# Band gaps of crystals that contain chlorine

For 8 crystals that contain chlorine, the table gives band gaps. The values come from G0W0@PBE calculations that I run in ABINIT 10.8.3. For the structures, I rely on relaxations done with r2SCAN before the present calculations. Unlike the other columns, the mean atomic mass follows directly from the formula.

| crystal | structure | band gap (eV) | mean atomic mass (u) |
|---|---|---|---|
| CaCl2 | rutile | 8.410 | 37.0 |
| CaBrCl | Cmmm | 7.722 | 51.8 |
| K2ICl | P4/mmm | 6.600 | 60.1 |
| K3I2Cl | P-3m1 | 6.029 | 67.8 |
| CsSnBrCl2 | P4/mmm | 1.272 | 80.5 |
| InAgAsCl | P3m1 | 0.868 | 83.3 |
| Ba2TlPCl2 | P-6m2 | 1.441 | 96.8 |
| CsPbICl2 | P4/mmm | 2.644 | 107.6 |

- The band gap ranges from 0.868 eV for InAgAsCl up to 8.410 eV for CaCl2.
- Crystals with a larger band gap mostly have a lower mean atomic mass, though not without exception.
- CsPbICl2 and CsSnBrCl2 go against this: CsPbICl2 has the larger band gap (2.644 eV against 1.272 eV), yet its mean atomic mass is higher, 107.6 u against 80.5 u.

Calculations of this kind cannot show that all of these crystals can be made. Some of them exist only on paper.